Calculated change in volume per atom, distance to the site's neighbours and substitution energy of point defects in crystals that contain nitrogen

We report calculated change in volume per atom, distance to the site's neighbours and substitution energy for 8 point defects in crystals that contain nitrogen. Calculations used PET-OMat-S in UPET 0.3.1.

| crystal | crystal structure | defect | change in volume (%) | mean distance to neighbours (Å) | substitution energy (eV) |
|---|---|---|---|---|---|
| MoN | P6_3mc | In-doped, cell of 32 atoms | 1.944 | 2.3058 | 3.818 |
| YSc2InN4 | I-4m2 | C-doped, cell of 32 atoms | 0.726 | 2.3398 | 3.450 |
| ZrHfN2 | P-1 | P-doped, cell of 32 atoms | 3.393 | 2.4512 | 3.077 |
| TaNbN2 | P-6 | B-doped, cell of 36 atoms | 0.753 | 2.2019 | 2.684 |
| Al5InN6 | Cm | Mg-doped, cell of 36 atoms | 1.517 | 2.0848 | 2.159 |
| Hf3N2 | R-3m | Nb-doped, cell of 35 atoms | -0.524 | 2.3145 | 0.626 |
| Zr3HfN4 | Pm-3m | Ti-doped, cell of 32 atoms | -0.755 | 2.2877 | 0.373 |
| Hf4N3 | R3m | Ti-doped, cell of 28 atoms | -0.992 | 2.1511 | 0.000 |

In-doped MoN has the highest substitution energy in the table (3.818 eV), and Ti-doped Hf4N3 has the lowest substitution energy (0.000 eV). The data show a general trend of change in volume per atom rising with substitution energy. For C-doped YSc2InN4 and Mg-doped Al5InN6 the trend does not hold: C-doped YSc2InN4 has the higher substitution energy (3.450 eV, 2.159 eV for Mg-doped Al5InN6), and its change in volume per atom of 0.726 % is smaller than the 1.517 % of Mg-doped Al5InN6. Crystals that contain hafnium (4 in total) show a mean substitution energy of 1.019 eV, compared with 3.028 eV for the others. The defect energies refer to neutral defects, with atoms exchanged with the pure elements.